For 15 crystals of space group Im-3m, the formation energy and volume per atom listed here were calculated with PBE, using VASP.

| crystal | formation energy (eV/atom) | volume per atom (Å³) |
|---|---|---|
| AlGa3Ir4 | −0.504 | 14.15 |
| Fe5W3 | 0.152 | 13.11 |
| Ho3Zn2Fe6 | −0.093 | 16.31 |
| Er4Al6FeSi6 | −0.448 | 17.11 |
| Zr4Fe6CoSi6 | −0.662 | 13.79 |
| Nd4Ni6IrSi6 | −0.634 | 16.38 |
| Dy4Ni6RhSn6 | −0.543 | 18.91 |
| Y3Fe6Si2 | −0.334 | 15.64 |
| La4Ni6RhSb6 | −0.611 | 20.63 |
| Pr4Ga6In6Co | −0.464 | 22.82 |
| Er3Ni6Si2 | −0.684 | 15.02 |
| Er4Ga12Ni | −0.546 | 18.39 |
| Tm3Ni6Si2 | −0.692 | 14.91 |
| Al3Co3Si4 | −0.455 | 13.30 |
| Y3Ga2Ni6 | −0.548 | 15.97 |

Within this set, knowing the volume per atom gives no clear indication of the formation energy. With 0.152 eV/atom, Fe5W3 has the highest formation energy in the table, and Tm3Ni6Si2 has the lowest, at −0.692 eV/atom.